What follows is a table of 6 crystals that contain cobalt, each given with its effective electron mass, elastic constant C44 and shear modulus. None of these figures was measured: they come from calculations with r2SCAN, carried out in the unnamed plane-wave code.

| crystal | electron mass (mₑ) | C44 (GPa) | shear modulus (GPa) |
|---|---|---|---|
| LiScCo4Se8 (F-43m) | 0.7 | 37.4 | 29.5 |
| MnCoF6 (R-3) | 3.5 | 55.9 | 35.2 |
| LiInCo4Se8 (F-43m) | 0.3 | 48.2 | 36.8 |
| LiAlCo4Se8 (F-43m) | 0.3 | 51.6 | 41.5 |
| VCoSi (half-Heusler) | 0.4 | 123.8 | 118.3 |
| NbMnAlCo (F-43m) | 1.0 | 132.7 | 132.2 |

As a rule, though not without exceptions, the elastic constant C44 rises with the shear modulus. The tendency does not hold everywhere. For LiInCo4Se8, the shear modulus is 36.8 GPa, above the 35.2 GPa of MnCoF6, but the elastic constant C44 of LiInCo4Se8, 48.2 GPa, is lower than that of MnCoF6, 55.9 GPa. The elastic constant C44 ranges from 37.4 GPa for LiScCo4Se8 to 132.7 GPa for NbMnAlCo. Averaged over the 3 crystals that contain selenium, the elastic constant C44 is 45.7 GPa. For the remainder, the average is 104.1 GPa.